We begin with a table of 8 films that contain oxygen. It shows the electron affinity and band gap of each crystal, calculated in CP2K with PBEsol. Before these calculations were made, the structures were relaxed with r2SCAN.

\begin{tabular}{lrrrr}
\hline
crystal & crystal structure & film & electron affinity (eV) & band gap (eV) \\
\hline
LiNbO3(11-20) & R3c & 7.7 Å & 4.4 & 2.9 \\
RbSrCO3F(11-20) & P-6m2 & 10.5 Å & 1.6 & 3.6 \\
CaMoO4(001) & I4\_1/a & 5.7 Å & 3.9 & 3.6 \\
Ag2O(111) & Pn-3m & 10.9 Å & 4.8 & 0.3 \\
HfO2(110) & I4\_1/amd & 5.6 Å & 2.8 & 3.9 \\
CsO(010) & Immm & 9.5 Å & 1.1 & 0.8 \\
Sr2ZrTiO6(100) & I4/m & 5.6 Å & 1.9 & 3.6 \\
Li5AlO4(010) & Pmmn & 9.6 Å & 1.7 & 3.3 \\
\hline
\end{tabular}

The band gap does not follow the electron affinity in any clear way here. Of the crystals in the table, HfO2(110) has the largest band gap, 3.9 eV, and Ag2O(111) has the smallest, 0.3 eV.